### Calculated Poisson's ratio and formation energy of crystals that contain hafnium

The table lists the Poisson's ratio and formation energy of 15 crystals that contain hafnium, calculated with SevenNet-0+D3(BJ) in SevenNet.

```
crystal        structure  Poisson's ratio  formation energy (eV/atom)
HfTiSe4             P2_1             0.33                     −1.1331
ZrHf3Se8           P-42m             0.44                     −1.1961
Hf2Ti2BrN4Cl3         Pm             0.24                     −1.8005
CaHfBr6             Pmma             0.31                     −1.8059
Ba2Hf2S5O         I4/mmm             0.29                     −2.2416
HfTiPb2O6           Amm2             0.36                     −2.5300
HfGeO4              C2/m             0.39                     −2.6178
HfGeO4              Cmmm             0.29                     −2.6427
HfGeO4                Pc             0.31                     −2.6789
Ba3HfSn2O9        P4/mmm             0.25                     −2.7531
Ca2HfSnO6           C2/m             0.29                     −2.9593
SrHfTaNbO8            Cm             0.31                     −3.0059
MgHf2O5             Cmcm             0.32                     −3.4011
KLaHf2O6            Pmm2             0.27                     −3.4163
Zr3HfO8             C2/c             0.35                     −3.4583
```

No tendency connects the formation energy with the Poisson's ratio among these crystals.